# Computed values for crystals of space group Immm: density and mean nearest-neighbour distance

The following table gives calculated values for 18 crystals of space group Immm: the density and mean nearest-neighbour distance, obtained with PBE in VASP.

| crystal | density (g/cm³) | mean nearest-neighbour distance (Å) |
|---|---|---|
| Ta2CrN3 | 12.30 | 2.129 |
| TiTa2C3 | 11.31 | 2.204 |
| Zr2Hf3N5 | 11.04 | 2.267 |
| LuBi2N3 | 11.00 | 2.446 |
| Ni2Ru3 | 10.95 | 2.541 |
| TaNb2C3 | 9.80 | 2.237 |
| HfNb2C3 | 9.52 | 2.258 |
| Co3Cu2 | 8.91 | 2.445 |
| Ti2TaC3 | 8.20 | 2.181 |
| Nb2CrN3 | 7.58 | 2.122 |
| Co2MoB4 | 7.40 | 1.936 |
| WMo3Si8 | 7.08 | 2.604 |
| HfNb3O8 | 6.64 | 2.050 |
| SiGeSn6O16 | 6.37 | 1.964 |
| Zr2NbO6 | 6.27 | 2.185 |
| Zr3Ti4N7 | 6.21 | 2.158 |
| BaCa2F6 | 3.79 | 2.433 |
| Sc2AlP3 | 3.21 | 2.577 |

The density does not rise or fall with the mean nearest-neighbour distance in any consistent manner here. The mean nearest-neighbour distance of Ta2CrN3 (2.129 Å) is close to that of Nb2CrN3 (2.122 Å). Their density, however, differs clearly, at 12.30 g/cm³ against 7.58 g/cm³.